Crystals of space group Pm that contain sulfur: computed lattice parameter a and lattice parameter b

Here are 7 crystals of space group Pm that contain sulfur. For each one we give the lattice parameter a and lattice parameter b, calculated with PBE+D3(BJ) in SIESTA.

| crystal | a (Å) | b (Å) |
|---|---|---|
| Zn5Cd3S8 | 6.8332 | 3.903 |
| Zn5Cd2HgS8 | 6.8427 | 3.908 |
| Zn5Hg3S8 | 6.8473 | 3.919 |
| Zn5CdHg2S8 | 6.8500 | 3.912 |
| Hg5PbS6 | 7.0054 | 4.274 |
| ZnHg5S6 | 7.1584 | 4.115 |
| CdHg5S6 | 7.2438 | 4.202 |

The lattice parameter a spans a range from 6.8332 Å for Zn5Cd3S8 to 7.2438 Å for CdHg5S6. Compare the lattice parameter b with the lattice parameter a. On the whole, a larger lattice parameter b comes with a larger lattice parameter a. Take Zn5Hg3S8 and Zn5CdHg2S8. The lattice parameter b of Zn5Hg3S8 is larger, 3.919 Å against 3.912 Å. But its lattice parameter a is smaller, 6.8473 Å against 6.8500 Å.